This page gives calculated Young's modulus, elastic constant C12 and mean nearest-neighbour distance for 13 crystals that contain tantalum. The calculations were done in UPET at the PET-OMAD-S level.

```
crystal	Young's modulus (GPa)	C12 (GPa)	mean nearest-neighbour distance (Å)
Ta4VC5 (I4/mmm)	418.5	262	2.1478
TaRu3 (Cu3Au type)	325.7	236	2.7234
TaMoCN (R3m)	307.1	229	2.1305
TaW2CN2 (P-6m2)	521.7	212	2.1884
TaW6Mo (R-3m)	288.7	204	2.7364
HfTaN (P4/nmm)	189.1	189	2.2096
TaW2Mo (F-43m)	260.4	188	2.7489
HfTaV2N4 (P3m1)	397.0	179	2.1085
TaNb2WP4 (R3m)	152.3	177	2.4514
TaWMo2 (Heusler)	250.5	173	2.7422
Ti3Ta3Cu2Ru4 (P-3m1)	119.3	163	2.6332
TaAl2 (P6/mmm)	149.6	118	2.6431
Ta3WSi4C8 (I-4m2)	190.2	114	1.9477
```

There is a rough trend that the elastic constant C12 is higher where the Young's modulus is higher. The trend breaks for HfTaV2N4 and TaW6Mo. HfTaV2N4 has a Young's modulus of 397.0 GPa and TaW6Mo one of 288.7 GPa, yet the elastic constant C12 is 179 GPa for HfTaV2N4 and 204 GPa for TaW6Mo, so lower for HfTaV2N4.